Calculated density of states near the Fermi level, maximum atomic orbital moment and maximum atomic spin moment of crystals that contain oxygen

Below, 8 crystals that contain oxygen are listed together with their density of states near the Fermi level, maximum atomic orbital moment and maximum atomic spin moment. All values were obtained from calculations with r2SCAN+SOC in VASP 6.6.1. Before the present calculations, all structures had been relaxed using r2SCAN.

| crystal | DOS within 0.2 eV of the Fermi level (states/eV per atom) | max. orbital moment of an atom (μB) | max. spin moment of an atom (μB) |
|---|---|---|---|
| SrCaRu2O6 (P4/mmm) | 0.23 | 0.009 | 1.5 |
| VO2 (P4_2/mnm) | 0.46 | 0.022 | 1.1 |
| Ba2TaFeO6 (P4/mmm) | 0.15 | 0.035 | 4.0 |
| Ba2WMoO6 (Fm-3m) | 0.16 | 0.070 | 1.9 |
| SrVO3 (cubic perovskite) | 0.29 | 0.021 | 1.0 |
| CaNiO2 (P4/mmm) | 0.48 | 0.055 | 0.6 |
| Ca2LiRuO6 (I4/m) | 0.31 | 0.082 | 0.7 |
| TiGaO3 (R3c) | 0.61 | 0.032 | 0.9 |

Values of density of states near the Fermi level extend from 0.15 states/eV per atom, calculated for Ba2TaFeO6, up to 0.61 states/eV per atom, calculated for TiGaO3. A higher density of states near the Fermi level is in general accompanied by a smaller maximum atomic spin moment. An exception is formed by VO2 and SrVO3: VO2 has the higher density of states near the Fermi level (0.46 states/eV per atom against 0.29 states/eV per atom), yet its maximum atomic spin moment is larger (1.1 μB against 1.0 μB).